# Change in volume per atom, distance to the site's neighbours, substitution energy and maximum gap near the Fermi level across phosphorus-doped crystals that contain tellurium

This table lists the change in volume per atom, distance to the site's neighbours, substitution energy and maximum gap near the Fermi level of 12 phosphorus-doped crystals that contain tellurium. We calculate all values with r2SCAN in the unnamed plane-wave code.

```
crystal     crystal structure                     defect  change in volume (%)  mean distance to neighbours (Å)  substitution energy (eV)  max. gap near the Fermi level (eV)
ZnTe              zinc blende  P-doped, cell of 32 atoms                 1.318                             2.80                       3.9                                1.16
GaTlTeSe                 Ama2  P-doped, cell of 32 atoms                −1.778                             2.37                       2.1                                0.73
Cd5Te2SeS2                R3m  P-doped, cell of 30 atoms                −0.335                             2.50                       2.0                                0.58
CdHgTeS                 P-4m2  P-doped, cell of 32 atoms                −0.396                             2.49                       1.5                                0.22
BeTe              zinc blende  P-doped, cell of 54 atoms                −1.474                             2.16                       1.1                                2.33
AlAgTe2                 I-42d  P-doped, cell of 32 atoms                −2.343                             2.39                       1.1                                1.72
Cu2GeTeS2                Imm2  P-doped, cell of 30 atoms                −0.034                             2.25                       1.0                                0.29
Ga2Ag2Te3S                 C2  P-doped, cell of 32 atoms                −2.456                             2.41                       1.0                                0.74
TaCu3Te4                P-43m  P-doped, cell of 32 atoms                −1.318                             2.32                       0.9                                1.20
GeSb2Te4                  R3m  P-doped, cell of 28 atoms                −3.355                             2.64                       0.7                                0.25
Ge2SnTe2Se                 Cm  P-doped, cell of 24 atoms                −4.207                             2.86                       0.7                                0.24
Ga4SnSb2Te              I-42m  P-doped, cell of 32 atoms                −2.773                             2.42                       0.4                                0.47
```

P-doped ZnTe has the highest substitution energy in the table, at 3.9 eV, and P-doped Ga4SnSb2Te has the lowest, at 0.4 eV. A higher substitution energy generally goes with a larger change in volume per atom in this table. P-doped GaTlTeSe breaks the pattern relative to P-doped Cu2GeTeS2. Its substitution energy is higher (2.1 eV against 1.0 eV), while its change in volume per atom is smaller (−1.778 % against −0.034 %).

The defects are neutral, and their energies refer to atoms exchanged with the pure elements.